For 6 crystals of two elements, minimum optical phonon frequency, minimum direct gap, maximum zone-centre phonon frequency without LO shift and mean nearest-neighbour distance were computed with LAK, using VASP 6.6.1, and are collected below.

```
crystal               min. optical phonon at Γ (cm⁻¹)  minimum direct gap (eV)  max. phonon at Γ, no LO shift (cm⁻¹)  mean nearest-neighbour distance (Å)
BN (wurtzite)                                   492.7                     9.22                                1149.7                                1.568
SnO2 (rutile)                                   128.4                     1.94                                 761.6                                2.072
Rb2O (antifluorite)                             108.2                     2.28                                 185.6                                2.942
Rb2S (antifluorite)                              84.2                     2.62                                 155.0                                3.364
Rb2Se (antifluorite)                             78.2                     2.40                                 106.1                                3.491
Rb2Te (antifluorite)                             73.4                     2.32                                  86.9                                3.715
```

Range of minimum direct gap: from 1.94 eV for SnO2 up to 9.22 eV for BN. For this set, maximum zone-centre phonon frequency without LO shift shows no obvious dependence on minimum direct gap. Replacing one element by the next one down its group does not shift the minimum direct gap consistently: Rb2O 2.28 eV, Rb2S 2.62 eV, Rb2Se 2.40 eV, Rb2Te 2.32 eV.